### Change in volume per atom and maximum gap near the Fermi level in point defects in crystals that contain silicon

With PBEsol in the unnamed plane-wave code, we calculate the change in volume per atom and maximum gap near the Fermi level of 11 point defects in crystals that contain silicon and list them below.

```json
[
  {"crystal": "ZrSiO4", "crystal structure": "I4_1/amd", "defect": "Lu-doped, cell of 48 atoms", "change in volume (%)": 1.039, "max. gap near the Fermi level (eV)": 4.645},
  {"crystal": "Si2N2O", "crystal structure": "Cmc2_1", "defect": "In-doped, cell of 40 atoms", "change in volume (%)": 2.967, "max. gap near the Fermi level (eV)": 4.262},
  {"crystal": "SiO2", "crystal structure": "I-42d", "defect": "25% Bi", "change in volume (%)": 7.830, "max. gap near the Fermi level (eV)": 3.829},
  {"crystal": "Si3N4", "crystal structure": "P6_3/m", "defect": "4.17% Pb", "change in volume (%)": 2.508, "max. gap near the Fermi level (eV)": 2.684},
  {"crystal": "SiC", "crystal structure": "R3m", "defect": "3.57% Sn", "change in volume (%)": 1.685, "max. gap near the Fermi level (eV)": 1.605},
  {"crystal": "SiGeSn2O8", "crystal structure": "Imm2", "defect": "Sb-doped, cell of 48 atoms", "change in volume (%)": 1.059, "max. gap near the Fermi level (eV)": 1.384},
  {"crystal": "Mg2Si2AsP3", "crystal structure": "C2", "defect": "6.67% S", "change in volume (%)": -0.477, "max. gap near the Fermi level (eV)": 1.125},
  {"crystal": "CdSiP2", "crystal structure": "I-42d", "defect": "Mn-doped, cell of 40 atoms", "change in volume (%)": -0.911, "max. gap near the Fermi level (eV)": 0.805},
  {"crystal": "TiNi4SiO8", "crystal structure": "F-43m", "defect": "Bi-doped, cell of 28 atoms", "change in volume (%)": 6.758, "max. gap near the Fermi level (eV)": 0.641},
  {"crystal": "SiGe", "crystal structure": "zinc blende", "defect": "Sb-doped, cell of 32 atoms", "change in volume (%)": 1.171, "max. gap near the Fermi level (eV)": 0.371},
  {"crystal": "Si2Ge", "crystal structure": "Cm", "defect": "Sb-doped, cell of 24 atoms", "change in volume (%)": 1.490, "max. gap near the Fermi level (eV)": 0.328}
]
```

We find the largest change in volume per atom for SiO2 with 25% Bi, at 7.830 %, and the smallest change in volume per atom for Mn-doped CdSiP2, at -0.911 %. Across the table, the maximum gap near the Fermi level and the change in volume per atom vary without a clear pattern between them. The mean change in volume per atom comes to 3.931 % for the 5 crystals that contain oxygen, against 0.911 % for the rest.